## Data set: crystals of three elements and their band gap, density and mean nearest-neighbour distance

This exercise uses calculated data for 13 crystals of three elements. The table gives band gap, density and mean nearest-neighbour distance, obtained with mBEEF in VASP 6.6.1. Note on the mass column: it comes from the formula alone, not from the calculations.

```
crystal   structure  mean atomic mass (u)  band gap (eV)  density (g/cm³)  mean nearest-neighbour distance (Å)
Si6GeC5        P31m                  25.1           2.00              3.6                               1.9313
B2AsP         P-4m2                  31.9           1.48              4.2                               1.9940
Si2GeC           Cm                  35.2           1.28              4.0                               2.0223
InAgO2         R-3m                  63.7           0.66              7.0                               2.1114
TaMoN        P4/nmm                  97.0           0.00             13.0                               2.1519
Si6Ge5C        P31m                  45.3           0.64              4.0                               2.1782
SiSeS        P4/mbm                  46.4           0.00              4.0                               2.4239
TiNi4Ge3      Im-3m                  62.6           0.00              8.4                               2.5208
PtRu2W         Amm2                 145.3           0.00             17.1                               2.6038
Ta3NbMo4     P4/mmm                 127.4           0.00             13.1                               2.7601
Mg4TeSe3      Pm-3m                  57.7           1.90              4.4                               2.7929
LaLuSe3        Pnma                 110.2           2.27              6.6                               2.8049
Sn4TeSe3       Cmmm                 104.9           0.00              6.1                               3.0179
```

Look at the column for the mean nearest-neighbour distance. Its largest entry, 3.0179 Å, is that of Sn4TeSe3. Its smallest entry, 1.9313 Å, is that of Si6GeC5. A tendency appears when we sort by the mean atomic mass. As the mean atomic mass becomes higher, the mean nearest-neighbour distance mostly becomes larger. InAgO2 and SiSeS run against this tendency. Although InAgO2 has the higher mean atomic mass (63.7 u, compared with 46.4 u for SiSeS), its mean nearest-neighbour distance of 2.1114 Å is smaller than the 2.4239 Å of SiSeS. We find the same kind of exception for TaMoN and Mg4TeSe3. Here TaMoN has the higher mean atomic mass, 97.0 u compared with 57.7 u. Its mean nearest-neighbour distance should then follow the tendency. Instead, the mean nearest-neighbour distance of TaMoN is smaller, at 2.1519 Å compared with 2.7929 Å for Mg4TeSe3.